Sheets that contain indium: minimum direct gap, ionisation energy and energy above the bulk

Using VASP 6.6.1 with HSE06+D3, we computed the minimum direct gap, ionisation energy and energy above the bulk of 7 sheets that contain indium. The table summarizes the results.

```
crystal           form  minimum direct gap (eV)  ionisation energy (eV)  energy above the bulk (J/m²)
InSbS         2 layers                    2.246                    5.64                         0.221
InGeTe3       2 layers                    1.468                    5.68                         0.218
InSiTe3       3 layers                    1.241                    5.59                         0.213
InS       single layer                    2.715                    6.86                         0.195
In2TeSe       2 layers                    1.622                    5.95                         0.187
AlIn2Se3      2 layers                    2.391                    6.21                         0.181
InBr3         2 layers                    4.117                    8.14                         0.132
```

Of all entries, InBr3 has the largest minimum direct gap, at 4.117 eV, and InSiTe3 the smallest, at 1.241 eV. Looking across the table, ionisation energy and minimum direct gap mostly move together, a higher ionisation energy usually meaning a larger minimum direct gap. Compare InGeTe3 and InSbS: InGeTe3 has the higher ionisation energy, 5.68 eV against 5.64 eV, yet its minimum direct gap of 1.468 eV is smaller than the 2.246 eV found for InSbS. Mean minimum direct gap: 1.444 eV for the 3 crystals that contain tellurium, 2.867 eV for the others.